Results for crystals of four elements: minimum optical phonon frequency, elastic constant C44, shear modulus and formation energy

This table contains minimum optical phonon frequency, elastic constant C44, shear modulus and formation energy of 12 crystals of four elements, computed at the PET-OMAD-S level with UPET 0.3.1.

| crystal | structure | min. optical phonon at Γ (cm⁻¹) | C44 (GPa) | shear modulus (GPa) | formation energy (eV/atom) |
|---|---|---|---|---|---|
| Nb3VSiC3 | P3m1 | 64.5 | 177 | 126.26 | -0.6066 |
| Li3GaPbTe4 | P-43m | 22.6 | 7 | 7.33 | -0.4680 |
| Al4GaAs2P3 | R3m | 49.9 | 35 | 40.10 | -0.4829 |
| SnPb2Te2S | P-3m1 | 41.1 | 43 | 22.40 | -0.3926 |
| TaVSi2As2 | P4mm | 125.9 | 109 | 106.80 | -0.5516 |
| Lu4Ag2AuRu | R-3m | 52.4 | 31 | 33.69 | -0.5262 |
| TiTaWC3 | I4mm | 103.7 | 116 | 159.33 | -0.5458 |
| Li4HgRh2Si | R3m | 64.2 | 19 | 28.79 | -0.4164 |
| Al4SbP2N | P-4m2 | 67.2 | 49 | 35.77 | -0.4398 |
| In5As2P2N | R3m | 30.6 | 24 | 27.66 | -0.0387 |
| La2CdPtGe2 | P-6m2 | -39.5 | 36 | 36.37 | -0.8826 |
| MgZr2IN3 | P4/mmm | 39.4 | 27 | 59.36 | -1.3901 |

Crystals with a higher shear modulus mostly have a lower formation energy. Not all crystals follow this pattern. For TiTaWC3, the shear modulus is 159.33 GPa and thus higher than the 36.37 GPa of La2CdPtGe2, while the formation energy of TiTaWC3 (-0.5458 eV/atom) is higher than that of La2CdPtGe2 (-0.8826 eV/atom).

The structure is not stable in this form wherever an imaginary phonon frequency is found. In the table, these frequencies are given as negative numbers.